### Crystals with the rock-salt structure, computed lattice parameter a, density and minimum direct gap

The table lists the lattice parameter a, density and minimum direct gap of 11 crystals with the rock-salt structure, calculated with PBEsol+D3(BJ) in SIESTA 5.4.2.

```
crystal	a (Å)	density (g/cm³)	minimum direct gap (eV)
MgO	4.2016	3.61	4.7
MgS	5.1439	2.75	4.0
MgSe	5.4186	4.31	2.8
NaBr	5.8231	3.48	4.4
KF	5.2256	2.70	6.4
MgTe	5.8506	5.04	2.4
RbF	5.5251	4.11	6.0
CaO	4.7312	3.52	3.9
ZnO	4.2271	7.16	2.6
NaCl	5.5095	2.32	5.3
CuCl	4.9505	5.42	2.1
```

- Of all entries, ZnO shows the highest density (7.16 g/cm³) and NaCl the lowest density (2.32 g/cm³).
- A higher density mostly goes with a smaller minimum direct gap in this table.
- One case against the trend: for RbF the density is 4.11 g/cm³ and the minimum direct gap is 6.0 eV, for MgS the density is 2.75 g/cm³ and the minimum direct gap is 4.0 eV. The higher density here comes with the larger minimum direct gap.
- MgS (2.75 g/cm³) and KF (2.70 g/cm³) match in density. Their minimum direct gap differs: 4.0 eV for MgS, 6.4 eV for KF.